**Density of states near the Fermi level and work function of films with (001) faces from calculation**

For this numerical experiment the density of states near the Fermi level and work function of 11 films with (001) faces were calculated with PBE, using GPAW, and the results are collected in the following table. The geometries entering the calculations had been obtained earlier by relaxation with PBEsol.

| crystal | crystal structure | film | DOS within 0.2 eV of the Fermi level (states/eV per atom) | work function (eV) |
|---|---|---|---|---|
| Au(001) | fcc | 16.3 Å | 0.2 | 4.646 |
| LiCoAs(001) | P4/nmm | 6.1 Å | 0.8 | 2.948 |
| NiGe(001) | Pnma | 11.5 Å | 0.5 | 4.393 |
| YP(001) | rock salt | 22.4 Å | 0.1 | 4.160 |
| RuO2(001) | rutile | 7.7 Å | 0.5 | 4.367 |
| BeAu(001) | P2_13 | 7.0 Å | 0.2 | 4.269 |
| ZrSi2(001) | Fddd | 8.9 Å | 0.6 | 3.322 |
| VS(001) | Pnma | 11.4 Å | 0.8 | 4.442 |
| Nb3Zn2(001) | – | 8 Å, Zn at the surface | 1.0 | 4.423 |
| Co(001) | fcc | 6.9 Å | 1.2 | 3.822 |
| VNi2(001) | – | 8 Å, Ni at the surface | 1.4 | 4.877 |

Of all the crystals listed, VNi2(001) shows the largest work function (4.877 eV) and LiCoAs(001) the smallest (2.948 eV). In the present set, the density of states near the Fermi level varies without any clear dependence on the work function.